We take 15 crystals of two elements and compare their elastic constant C44 and transverse speed of sound, calculated with PET-OMat-S using UPET.

| crystal | structure | C44 (GPa) | transverse speed of sound (km/s) |
|---|---|---|---|
| PtPb2 | I4/mcm | 7.46 | 0.961 |
| ZrRu3 | Cu3Au type | 97.89 | 2.752 |
| PtSn2 | fluorite | 1.17 | 0.684 |
| Mg2Co | CdI2 type | 18.67 | 2.009 |
| Co2Ni | I4/mmm | 139.20 | 3.248 |
| ScPt5 | P6/mmm | 66.24 | 2.084 |
| La2O3 | P-3m1 | 54.99 | 2.355 |
| SiO2 | R32 | 41.36 | 3.695 |
| VAg8 | I4/mmm | 38.53 | 1.544 |
| Fe5Ni | P-6m2 | 99.72 | 3.601 |
| MnAu | CsCl type | 64.77 | 1.480 |
| TiGa12 | Im-3 | 12.31 | 1.326 |
| TaAl | P4/mmm | 99.17 | 2.277 |
| Zn3In2 | R-3m | 12.42 | 1.405 |
| ZrBe12 | I4/mmm | 115.02 | 6.641 |

The highest transverse speed of sound belongs to ZrBe12, at 6.641 km/s, and the lowest transverse speed of sound to PtSn2, at 0.684 km/s. A higher transverse speed of sound usually comes with a higher elastic constant C44 here, with some exceptions.

Take SiO2 and TaAl: the transverse speed of sound is higher for SiO2 (3.695 km/s against 2.277 km/s), but the elastic constant C44 is lower (41.36 GPa against 99.17 GPa). Averaged over the 3 crystals that contain platinum, the transverse speed of sound is 1.243 km/s, against 2.694 km/s for the rest.